Listed below are 7 point defects in crystals that contain silver together with their distance to the site's neighbours, substitution energy and change in volume per atom, as obtained from calculations with PET-OMat-S in UPET.

\begin{tabular}{lrrrrr}
\hline
crystal & crystal structure & defect & mean distance to neighbours (Å) & substitution energy (eV) & change in volume (\%) \\
\hline
Ag4SnBi & F-43m & Si-doped, cell of 24 atoms & 3.3792 & 0.931 & -2.20 \\
GaAgO2 & Pna2\_1 & Pb-doped, cell of 32 atoms & 2.2169 & 2.939 & 3.27 \\
CuAgS & Pnma & Mg-doped, cell of 24 atoms & 2.4198 & -1.016 & 4.32 \\
CrAgSeS & R3m & Sb-doped, cell of 28 atoms & 2.7734 & 1.445 & 2.64 \\
Al6CuAg & Pmmm & Ni-doped, cell of 32 atoms & 2.7205 & -0.621 & -0.61 \\
AgPt3 & Cu3Au type & Sn-doped, cell of 32 atoms & 2.8374 & -1.507 & 0.47 \\
In4CuAg3Te8 & P-4 & Bi-doped, cell of 32 atoms & 2.8495 & 1.138 & 0.35 \\
\hline
\end{tabular}

The change in volume per atom and the distance to the site's neighbours show a broad tendency to run in opposite directions. Crystals with a larger change in volume per atom mostly have a smaller distance to the site's neighbours. A counterexample is provided by Sn-doped AgPt3 and Ni-doped Al6CuAg. The former has the larger change in volume per atom, 0.47 % as opposed to −0.61 %, but the larger distance to the site's neighbours, 2.8374 Å as opposed to 2.7205 Å. Among the entries, Si-doped Ag4SnBi has the largest distance to the site's neighbours, at 3.3792 Å, and Pb-doped GaAgO2 has the smallest distance to the site's neighbours, at 2.2169 Å.

Only neutral defects are treated, and the pure elements serve as the reservoir for exchanged atoms.